**Crystals of space group Pmmm that contain ruthenium: density, volume per atom, density of states near the Fermi level and Fermi velocity**

For 6 crystals of space group Pmmm that contain ruthenium we ran PBEsol calculations in Quantum ESPRESSO. The table shows the resulting density, volume per atom, density of states near the Fermi level and Fermi velocity.

| crystal | density (g/cm³) | volume per atom (Å³) | DOS within 0.2 eV of the Fermi level (states/eV per atom) | mean Fermi velocity (×10⁵ m/s) |
|---|---|---|---|---|
| CoIrRuW | 16.9 | 13.194 | 0.5 | 4.7 |
| IrRuWMo | 16.4 | 14.512 | 0.8 | 6.2 |
| TaCoIrRu | 16.3 | 13.557 | 0.9 | 3.9 |
| NiRu3 | 11.9 | 12.675 | 1.2 | 3.8 |
| NiRhRu2 | 11.9 | 12.720 | 1.4 | 3.3 |
| NiPtRu2 | 14.5 | 13.080 | 1.4 | 3.0 |

Averaged over the 3 crystals that contain iridium, the density is 16.5 g/cm³, compared with 12.8 g/cm³ for the rest. Crystals with a higher density tend to have a lower density of states near the Fermi level, though not in every case. The tendency does not hold for NiPtRu2 and NiRu3. The density of NiPtRu2 is 14.5 g/cm³ and that of NiRu3 is 11.9 g/cm³, but the density of states near the Fermi level of NiPtRu2 (1.4 states/eV per atom) is higher than that of NiRu3 (1.2 states/eV per atom).